### Longitudinal speed of sound and elastic constant C13 in crystals that contain scandium, calculated values

PET-OMat-S calculations in UPET 0.3.1 supply the longitudinal speed of sound and elastic constant C13 for the 16 crystals that contain scandium of this table. The mean atomic mass is derived from the formula alone.

| crystal | structure | longitudinal speed of sound (km/s) | mean atomic mass (u) | C13 (GPa) |
|---|---|---|---|---|
| Sc4GaN5 | I4/m | 8.739 | 32.0 | 112.48 |
| LaScAl2O6 | P-3m1 | 7.428 | 33.4 | 140.63 |
| ScNbMnCo | P4mm | 5.645 | 62.9 | 76.63 |
| Y4ScAs5 | I4/m | 5.067 | 77.5 | 24.41 |
| YScN2 | I4_1/amd | 8.192 | 40.5 | 93.37 |
| ScAl2GaN4 | I-4 | 8.325 | 28.1 | 133.73 |
| ScTi2BiO6 | R3 | 5.953 | 44.6 | 119.92 |
| Sc2GaN3 | P-3m1 | 7.888 | 33.6 | 93.46 |
| ScAgSe2 | P4/mmm | 4.146 | 77.7 | 54.91 |
| Sc7InN8 | R-3m | 8.796 | 33.8 | 90.12 |
| Sc2CS | P3m1 | 6.344 | 33.5 | 62.36 |
| ScZn2CuSe4 | I-42m | 4.110 | 69.4 | 49.68 |
| Sc2BiP | R-3m | 4.170 | 82.5 | 61.64 |
| ScAlIn2N4 | R3m | 7.096 | 44.7 | 83.66 |
| ScSe | NiAs type | 5.282 | 62.0 | 75.74 |
| YSc3GaN5 | R3m | 7.687 | 36.4 | 83.52 |

The mean atomic mass mostly falls as the longitudinal speed of sound rises across the table. YScN2 runs against this: its longitudinal speed of sound is higher than that of Sc2CS (8.192 km/s against 6.344 km/s), yet its mean atomic mass is higher (40.5 u against 33.5 u).